The table lists the volume per atom, minimum optical phonon frequency, maximum zone-centre phonon frequency without LO shift and minimum direct gap of 11 crystals of space group P4/nmm, calculated with PBE in the unnamed code.

```
crystal  volume per atom (Å³)  min. optical phonon at Γ (cm⁻¹)  max. phonon at Γ, no LO shift (cm⁻¹)  minimum direct gap (eV)
CaClF                   17.71                            122.9                                 326.9                    5.680
YClO                    17.24                             83.5                                 504.2                    5.132
BaClF                   23.98                             75.8                                 269.1                    5.443
BaIF                    30.37                             57.1                                 238.8                    4.060
YInN2                   13.96                             89.2                                 578.9                    0.820
SrCdPF                  20.69                             52.2                                 294.1                    1.209
LaClO                   19.91                            100.2                                 447.2                    4.069
ZrSO                    13.89                            160.6                                 549.6                    0.791
BaCdBiF                 27.65                             22.5                                 196.5                    0.205
ScInN2                  12.28                            111.6                                 572.5                    0.647
CaCdPF                  18.88                             50.2                                 311.4                    1.141
```

The table shows no clear relation between the minimum direct gap and the volume per atom. The minimum direct gap ranges from 0.205 eV for BaCdBiF to 5.680 eV for CaClF.